**Crystals that contain sulfur: maximum zone-centre phonon frequency without LO shift, refractive index at 589 nm, minimum optical phonon frequency and density**

For 8 crystals that contain sulfur, we calculated the maximum zone-centre phonon frequency without LO shift, refractive index at 589 nm, minimum optical phonon frequency and density with PBEsol in VASP, and the results are gathered in the table below.

| crystal | structure | max. phonon at Γ, no LO shift (cm⁻¹) | refractive index at 589 nm | min. optical phonon at Γ (cm⁻¹) | density (g/cm³) |
|---|---|---|---|---|---|
| CuSiBiS | R3m | 508 | 4.14 | 45.0 | 6.126 |
| LaSO | Cmce | 502 | 2.79 | 68.0 | 5.491 |
| ScAg2SbS4 | P2/m | 272 | 4.33 | 26.6 | 5.459 |
| CuSiSbS | R3m | 528 | 4.21 | 56.2 | 4.768 |
| CuSiAsS | R3m | 549 | 3.88 | 71.2 | 4.392 |
| CuSiPS | R3m | 545 | 3.80 | 86.6 | 3.678 |
| ScCuS2 | I-42d | 367 | 4.03 | 54.6 | 3.530 |
| Mg3ZnS4 | P-43m | 342 | 2.37 | 105.0 | 2.552 |

Crystals with a higher minimum optical phonon frequency mostly have a lower refractive index at 589 nm, although this is a tendency rather than a strict rule. An exception appears with CuSiSbS and CuSiBiS. The refractive index at 589 nm of CuSiSbS is higher (4.21, against 4.14 for CuSiBiS), even though CuSiSbS has the higher minimum optical phonon frequency (56.2 cm⁻¹, against 45.0 cm⁻¹). For the refractive index at 589 nm, the two extremes are ScAg2SbS4, at 4.33, and Mg3ZnS4, at 2.37.